Density and volume per atom for a set of crystals that contain tin

This file holds density and volume per atom for 13 crystals that contain tin. The values come from rev-vdW-DF2 calculations run in Quantum ESPRESSO 7.5. The mean atomic mass is given by the formula of each crystal. It is not a result of the calculations.

```
crystal            density (g/cm³)  volume per atom (Å³)  mean atomic mass (u)
Si3GeSnC3 (P3m1)              4.54                 14.25                    39
GeSnSeS (Pm)                  5.20                 24.16                    76
Ge3Sn (Imm2)                  5.34                 26.19                    84
PtSn2S6 (C2/m)                5.36                 21.53                    69
GeSnTeS (P4/mmm)              5.62                 25.94                    88
Sn2SeS (Amm2)                 5.66                 25.55                    87
CuSnO2 (P4mm)                 5.68                 15.65                    54
Sn4P3 (R-3m)                  5.71                 23.57                    81
GeSn3Se4 (Cmc2_1)             5.84                 26.45                    93
GeSn4C3 (P6_3mc)              6.37                 19.03                    73
TiPt2SnSe6S2 (Cm)             6.73                 22.51                    91
Si3Sn2Pb2C3 (R3m)             7.01                 18.28                    77
ZnSnPb2O5 (P3m1)              7.80                 16.04                    75
```

Sorting by volume per atom roughly sorts by mean atomic mass too. Crystals with a larger volume per atom mostly have a higher mean atomic mass. The trend does not hold for Ge3Sn and TiPt2SnSe6S2. Volume per atom: 26.19 Å³ for Ge3Sn, 22.51 Å³ for TiPt2SnSe6S2. Mean atomic mass: 84 u for Ge3Sn, 91 u for TiPt2SnSe6S2. So Ge3Sn has the larger volume per atom, but its mean atomic mass is lower. 3 crystals in the table contain carbon. Their mean volume per atom is 17.19 Å³, against 22.76 Å³ for the rest. The largest volume per atom belongs to GeSn3Se4 (26.45 Å³). The smallest volume per atom belongs to Si3GeSnC3 (14.25 Å³).